### Crystals of space group Amm2 that contain oxygen: effective electron mass, minimum direct gap and effective hole mass

The table collects rev-vdW-DF2 results from VASP 6.6.1 for the effective electron mass, minimum direct gap and effective hole mass of 9 crystals of space group Amm2 that contain oxygen.

| crystal | electron mass (mₑ) | minimum direct gap (eV) | hole mass (mₑ) |
|---|---|---|---|
| MgGeO2 | 0.4 | 1.515 | 0.5 |
| TaSn2SbO6 | 0.4 | 1.313 | 0.7 |
| CrWO6 | 0.5 | 1.682 | 1.6 |
| MgGe3O4 | 0.4 | 1.812 | 1.5 |
| MgSn3O4 | 0.3 | 2.079 | 0.9 |
| Sn6SeO5 | 0.4 | 1.014 | 0.4 |
| CrMoO6 | 0.9 | 1.935 | 1.5 |
| NbSn2SbO6 | 0.4 | 1.312 | 0.6 |
| MgPbO2 | 0.4 | 1.280 | 0.8 |

The effective hole mass mostly increases along with the minimum direct gap: a larger minimum direct gap usually comes with a larger effective hole mass. MgGeO2 departs from this trend: its minimum direct gap is larger than that of MgPbO2 (1.515 eV against 1.280 eV), yet its effective hole mass is smaller (0.5 mₑ against 0.8 mₑ). MgSn3O4 and CrWO6 form a further counterexample. Although MgSn3O4 has the larger minimum direct gap (2.079 eV versus 1.682 eV), it has a smaller effective hole mass, with 0.9 mₑ against 1.6 mₑ for CrWO6. With 2.079 eV, MgSn3O4 tops the table in minimum direct gap, and Sn6SeO5 comes last with 1.014 eV.